# Crystals that contain gallium: calculated maximum zone-centre phonon frequency without LO shift, minimum optical phonon frequency and mean nearest-neighbour distance

I ran PET-OMAD-S calculations in UPET for 12 crystals that contain gallium, and the table gives the maximum zone-centre phonon frequency without LO shift, minimum optical phonon frequency and mean nearest-neighbour distance that came out of them.

\begin{tabular}{lrrr}
\hline
crystal & max. phonon at Γ, no LO shift (cm⁻¹) & min. optical phonon at Γ (cm⁻¹) & mean nearest-neighbour distance (Å) \\
\hline
YAl4GaN6 (P3m1) & 817.54 & 43 & 1.9264 \\
YAl2Ga3N6 (P3m1) & 752.25 & 33 & 1.9483 \\
Ga2O3 (R-3c) & 665.07 & 146 & 1.9315 \\
Al3GaAs2P2 (Fmm2) & 412.01 & 95 & 2.3955 \\
AlGa3Bi3P (Cm) & 366.17 & 25 & 2.5479 \\
LiGa2Pd (Heusler) & 350.76 & 144 & 2.6331 \\
Ga3In2As4P (R3m) & 347.69 & 34 & 2.4593 \\
GaAuS2 (I-42d) & 345.22 & -37 & 2.3446 \\
GaInCu2S4 (I-4) & 334.43 & 68 & 2.3019 \\
MgZn4GaOs2 (R-3m) & 303.17 & 46 & 2.6160 \\
V2Ga (I4/mmm) & 265.16 & 206 & 2.5526 \\
ScNbGa4 (F222) & 252.99 & 34 & 2.6439 \\
\hline
\end{tabular}

Of all the crystals here, V2Ga has the highest minimum optical phonon frequency (206 cm⁻¹), while GaAuS2 has the lowest (-37 cm⁻¹). If I sort the crystals by maximum zone-centre phonon frequency without LO shift, the minimum optical phonon frequencies show no clear pattern along the list. LiGa2Pd and GaAuS2 have nearly the same maximum zone-centre phonon frequency without LO shift, 350.76 cm⁻¹ and 345.22 cm⁻¹, but clearly different minimum optical phonon frequencies: 144 cm⁻¹ and -37 cm⁻¹. In the table below I list a negative frequency wherever the calculation gave an imaginary one. An imaginary frequency means that the structure is not stable in this form.